Below, density of states near the Fermi level and work function for 14 films that contain titanium. All of it was calculated in SIESTA at the LDA level. We used structures already relaxed with PBEsol and did not relax them again.

\begin{tabular}{lrrrr}
\hline
crystal & crystal structure & film & DOS within 0.2 eV of the Fermi level (states/eV per atom) & work function (eV) \\
\hline
Ti9Se2(010) & Pbam & 7.7 Å & 1.51 & 3.619 \\
TiNi2Pt2Mo(010) & Cm & 4.1 Å & 1.22 & 4.540 \\
TiMoN(110) & Imma & 4.5 Å & 0.98 & 3.441 \\
Ti2SiC(100) & Imm2 & 7.3 Å & 0.97 & 4.097 \\
TiNbGe2(100) & Cmmm & 7.2 Å & 0.95 & 4.048 \\
Ti2N(110) & I4\_1/amd & 7.3 Å & 0.89 & 2.927 \\
TiO(11-20) & WC type & 7.0 Å & 0.88 & 3.435 \\
TiMnGa2(110) & Pmmm & 6.6 Å & 0.85 & 4.479 \\
Ti4NbRu5(101) & P4/m & 8.4 Å & 0.78 & 3.603 \\
TiCrN2(110) & P4/mmm & 8.3 Å & 0.56 & 3.602 \\
Ti2NbN3(10-10) & P-3m1 & 7.8 Å & 0.54 & 3.869 \\
ZrTiC2(11-20) & R-3m & 4.8 Å & 0.53 & 3.547 \\
TiMoN2(10-10) & P-3m1 & 9.8 Å & 0.45 & 4.228 \\
Ti2CN(110) & P4/mmm & 8.5 Å & 0.26 & 3.729 \\
\hline
\end{tabular}

Knowing the work function here tells you little about the density of states near the Fermi level. Ti9Se2(010) has the highest density of states near the Fermi level in the table, 1.51 states/eV per atom, while Ti2CN(110) has the lowest, 0.26 states/eV per atom. Compare Ti9Se2(010) and TiCrN2(110): the work function is almost equal (3.619 eV against 3.602 eV), the density of states near the Fermi level is not (1.51 states/eV per atom against 0.56 states/eV per atom).